## Crystals that contain selenium and their calculated density, effective electron mass and band gap

The table lists the density, effective electron mass and band gap of 13 crystals that contain selenium, calculated with r2SCAN in VASP.

| crystal | structure | density (g/cm³) | electron mass (mₑ) | band gap (eV) |
|---|---|---|---|---|
| Fe2TeSe3 | Pm | 7.5 | 1.8 | 0.46 |
| Li4SeS | R-3m | 2.3 | 0.4 | 3.49 |
| Mg6TeSe3S2 | P3m1 | 3.1 | 0.2 | 1.98 |
| Cd5HgSeS5 | Cm | 5.3 | 0.1 | 1.10 |
| MgPb2TeSe2 | P-3m1 | 7.1 | 0.2 | 0.74 |
| Li2ZrSeO6 | R3 | 4.7 | 0.8 | 2.77 |
| Si4Se7S | C2 | 3.7 | 0.5 | 2.87 |
| Na2ZnSnSe3S | Cm | 4.1 | 0.2 | 0.77 |
| Mg7SeS6 | Imm2 | 2.3 | 0.3 | 3.62 |
| Mg4CdSe5 | R3m | 3.8 | 0.2 | 2.26 |
| HfSnTe2Se2 | C2 | 5.3 | 0.5 | 0.68 |
| Cd5SeS4 | Cm | 4.9 | 0.1 | 1.36 |
| Cd5Se2S3 | I-4m2 | 5.1 | 0.1 | 1.25 |

For the majority of entries, a larger band gap is accompanied by a lower density. Li2ZrSeO6 and Mg6TeSe3S2 run counter to this trend. The band gap is 2.77 eV for Li2ZrSeO6 and 1.98 eV for Mg6TeSe3S2, whereas the density is 4.7 g/cm³ and 3.1 g/cm³, so that the density of Li2ZrSeO6 is higher despite its larger band gap. The mean density is 3.9 g/cm³ among the 8 crystals that contain sulfur and 5.7 g/cm³ among the remainder.